## Calculated values of maximum shift of a host atom and gap between filled and empty levels for sulfur interstitials in crystals that contain sulfur

This table holds calculated values, not measured ones: the maximum shift of a host atom and gap between filled and empty levels of 9 sulfur interstitials in crystals that contain sulfur, obtained with r2SCAN in VASP 6.6.1.

| crystal | crystal structure | defect | max. shift of a host atom (Å) | gap between filled and empty levels (eV) |
|---|---|---|---|---|
| Cd3Hg3Se5S | P3m1 | S interstitial, cell of 37 atoms | 1.4 | 0.02 |
| ZrSnSe2S2 | Cm | S interstitial, cell of 25 atoms | 1.7 | 0.12 |
| RuGeS | Pmn2_1 | S interstitial, cell of 25 atoms | 1.2 | 0.16 |
| Cd2SeS | Cm | S interstitial, cell of 37 atoms | 1.1 | 1.06 |
| CdS | wurtzite | S interstitial, cell of 37 atoms | 1.1 | 1.14 |
| CdZnS2 | P-4m2 | S interstitial, cell of 33 atoms | 1.1 | 1.62 |
| Zn4Te2SeS | P-42m | S interstitial, cell of 33 atoms | 1.0 | 1.79 |
| NaYS2 | R-3m | S interstitial, cell of 29 atoms | 1.1 | 2.52 |
| MgS | rock salt | S interstitial, cell of 33 atoms | 1.0 | 3.10 |

Of all the crystals here, the S interstitial in MgS has the largest gap between filled and empty levels (3.10 eV), while the S interstitial in Cd3Hg3Se5S has the smallest (0.02 eV). Crystals with a larger maximum shift of a host atom mostly have a smaller gap between filled and empty levels. Compare the S interstitial in ZrSnSe2S2 with the S interstitial in Cd3Hg3Se5S. Although the S interstitial in ZrSnSe2S2 has the larger maximum shift of a host atom, 1.7 Å against 1.4 Å, its gap between filled and empty levels of 0.12 eV is larger than that of the S interstitial in Cd3Hg3Se5S, 0.02 eV. The 4 crystals that contain selenium have a mean gap between filled and empty levels of 0.75 eV, the others one of 1.71 eV.